Films with (001) faces: calculated surface energy, density of states near the Fermi level and mean nearest-neighbour distance

Calculations were carried out with SIESTA 5.4.2 at the LDA level for 8 films with (001) faces. The surface energy, density of states near the Fermi level and mean nearest-neighbour distance obtained are listed below.

```
crystal       crystal structure    film  surface energy (J/m²)  DOS within 0.2 eV of the Fermi level (states/eV per atom)  mean nearest-neighbour distance (Å)
VNi2(001)                  Immm   3.8 Å                   3.65                                                       1.99                                2.444
IrO2(001)                rutile   4.8 Å                   3.51                                                       1.04                                1.885
TiSi2(001)                 Fddd   6.4 Å                   2.34                                                       0.86                                2.519
Al2Ni(001)                 Immm   4.0 Å                   1.81                                                       0.72                                2.566
WMo2(001)                  Fmmm  20.0 Å                   3.36                                                       0.69                                2.675
NiSb2(001)                 Pnnm  11.7 Å                   1.27                                                       0.53                                2.459
Ti2NbN3(001)             I4/mmm  12.8 Å                   1.96                                                       0.52                                2.067
Sr2CrO4(001)             I4/mmm  18.8 Å                   0.87                                                       0.36                                2.063
```

Among the crystals listed, the mean nearest-neighbour distance is largest for WMo2(001), at 2.675 Å, and smallest for IrO2(001), at 1.885 Å. Within this table, the mean nearest-neighbour distance shows no recognisable trend with the density of states near the Fermi level.